Computed band gap and density for crystals of space group P-1

Below are 11 crystals of space group P-1, each with its band gap and density as calculated with PBE in the unnamed code.

```
crystal   band gap (eV)  density (g/cm³)
Sn                 0.00                7
MoTe2              1.03                7
CuAg4Au7           0.00               15
Pb                 0.00               11
Hg3H               0.00               11
C2N                0.42                3
Hg3H2              1.66                8
WCl2F4             3.00                3
H6C3NO             4.42                1
AuBi5              0.00               11
WS2                1.84                6
```

In general, the band gap falls as the density rises, although not in every case. The tendency does not hold between Hg3H2 and C2N: the density is 8 g/cm³ for Hg3H2 and 3 g/cm³ for C2N, but the band gap is 1.66 eV for Hg3H2 and 0.42 eV for C2N, so Hg3H2 has the larger band gap.